**Lattice parameter a and density of states near the Fermi level across crystals of space group P-3m1 that contain tellurium**

The table lists the lattice parameter a and density of states near the Fermi level of 11 crystals of space group P-3m1 that contain tellurium, calculated with r2SCAN+rVV10 in VASP.

| crystal | a (Å) | DOS within 0.2 eV of the Fermi level (states/eV per atom) |
|---|---|---|
| Ga2Fe2Te5 | 4.08 | 0.7 |
| TiTaTe4 | 3.74 | 0.6 |
| SnTeSe | 3.97 | 0.4 |
| GaAuTe2 | 4.03 | 0.4 |
| TiSnTe4 | 3.98 | 0.4 |
| Ga2Ge2Te5 | 4.09 | 0.3 |
| AlAuTe2 | 4.01 | 0.3 |
| Cd3Te2Se | 4.18 | 0.3 |
| In2Ge2Te5 | 4.19 | 0.2 |
| Ga2Pb2Te5 | 4.21 | 0.2 |
| Ge2Sb2Te5 | 4.25 | 0.1 |

The lattice parameter a ranges from 3.74 Å for TiTaTe4 to 4.25 Å for Ge2Sb2Te5. Lattice parameter a and density of states near the Fermi level broadly run against each other in this set, with a larger lattice parameter a usually matched by a lower density of states near the Fermi level. The tendency does not hold for Ga2Fe2Te5 compared with SnTeSe. Although the lattice parameter a of Ga2Fe2Te5 is larger, 4.08 Å as opposed to 3.97 Å, its density of states near the Fermi level of 0.7 states/eV per atom is higher than the 0.4 states/eV per atom of SnTeSe. For the 3 crystals that contain germanium, the lattice parameter a averages 4.18 Å. The remaining crystals average 4.03 Å.